Runs in SIESTA 5.4.2 with vdW-DF-cx gave the gap between filled and empty levels and maximum atomic spin moment of the 14 point defects in crystals that contain silicon listed in the table. Structures used here came from an earlier relaxation with r2SCAN.

| crystal | crystal structure | defect | gap between filled and empty levels (eV) | max. spin moment of an atom (μB) |
|---|---|---|---|---|
| ZnSiO3 | R-3 | In-doped, cell of 40 atoms | 0.00 | 0.097 |
| SiS2 | I-42d | Bi-doped, cell of 48 atoms | 0.04 | 0.182 |
| SiGe | zinc blende | Na-doped, cell of 54 atoms | 0.00 | 0.218 |
| Sc2Si2O7 | C2/m | Pb-doped, cell of 33 atoms | 0.22 | 0.253 |
| LaTaSi2O8 | I-4m2 | La vacancy, cell of 47 atoms | 0.00 | 0.256 |
| La2Si2O7 | P2_1/m | 25% Bi | 0.21 | 0.273 |
| SnSiO4 | P2_1 | Ta-doped, cell of 24 atoms | 0.10 | 0.392 |
| MgCu2SiSe4 | Pmn2_1 | Cl-doped, cell of 32 atoms | 0.21 | 0.398 |
| ZrSi5N8 | I-4 | N vacancy (next to 3 Si), cell of 27 atoms | 0.22 | 0.415 |
| YScSi2O7 | C2 | Al-doped, cell of 33 atoms | 0.11 | 0.478 |
| SiGe3O8 | Cmmm | As-doped, cell of 24 atoms | 0.27 | 0.539 |
| Al2SiO5 | P-1 | Al vacancy (site 4 of 4), cell of 31 atoms | 0.04 | 0.564 |
| SiO2 | P4_2/mnm | Re-doped, cell of 48 atoms | 0.22 | 0.655 |
| Si3GeO8 | Immm | Fe-doped, cell of 36 atoms | 0.44 | 1.536 |

Crystals with a larger maximum atomic spin moment mostly had a larger gap between filled and empty levels as well. The Al vacancy in Al2SiO5 and Pb-doped Sc2Si2O7 were one exception. Although the Al vacancy in Al2SiO5 had the larger maximum atomic spin moment (0.564 μB, against 0.253 μB for Pb-doped Sc2Si2O7), its gap between filled and empty levels of 0.04 eV was smaller than the 0.22 eV of Pb-doped Sc2Si2O7. Although the maximum atomic spin moment was almost equal for Pb-doped Sc2Si2O7 and the La vacancy in LaTaSi2O8 (0.253 μB, 0.256 μB), the gap between filled and empty levels was 0.22 eV for Pb-doped Sc2Si2O7 and 0.00 eV for the La vacancy in LaTaSi2O8.